## Calculated ionisation energy, electron affinity and minimum direct gap of films that contain oxygen

Data: ionisation energy, electron affinity and minimum direct gap of 14 films that contain oxygen, each value calculated in VASP 6.6.1 with r2SCAN. The structures used here are those relaxed with PBE.

\begin{tabular}{lrrrrr}
\hline
crystal & crystal structure & film & ionisation energy (eV) & electron affinity (eV) & minimum direct gap (eV) \\
\hline
Li2CO3(001) & C2/c & 8.7 Å & 6.4 & 0.6 & 5.931 \\
CaO(110) & rock salt & 3.4 Å & 4.0 & 1.2 & 2.811 \\
KCaCO3F(11-20) & P-6m2 & 7.7 Å & 6.0 & 1.5 & 4.523 \\
Al2O3(0001) & R-3c & 4.4 Å & 5.8 & 1.8 & 4.045 \\
Ba2CaMoO6(110) & Fm-3m & 9.0 Å & 5.4 & 3.2 & 2.209 \\
Si4SO7(110) & – & 12 Å, S at the surface & 7.4 & 3.9 & 3.589 \\
LiTaO3(11-20) & R3c & 7.8 Å & 7.3 & 3.9 & 3.453 \\
SiGeO4(001) & P2\_1/c & 7.1 Å & 7.6 & 3.9 & 3.653 \\
Al4GeO8(001) & C2/m & 22.9 Å & 6.9 & 4.4 & 2.524 \\
CaV2O6(110) & C2/m & 6.9 Å & 7.8 & 4.7 & 3.126 \\
Ga2O3(100) & C2/m & 18.2 Å & 7.4 & 4.8 & 2.615 \\
Ag2CO3(001) & P2\_1/m & 15.0 Å & 6.3 & 5.3 & 1.175 \\
CdSnO3(100) & C2/m & 17.4 Å & 7.1 & 6.0 & 1.129 \\
SnSiO4(110) & I4\_1/amd & 11.6 Å & 8.3 & 6.0 & 2.310 \\
\hline
\end{tabular}

The minimum direct gap ranges from 1.129 eV for CdSnO3(100) to 5.931 eV for Li2CO3(001). In most cases, a crystal whose electron affinity is larger has a smaller minimum direct gap. CaV2O6(110) and Ba2CaMoO6(110) run against this tendency. CaV2O6(110) has the larger electron affinity, 4.7 eV against 3.2 eV, but its minimum direct gap, 3.126 eV, is larger than the 2.209 eV of Ba2CaMoO6(110).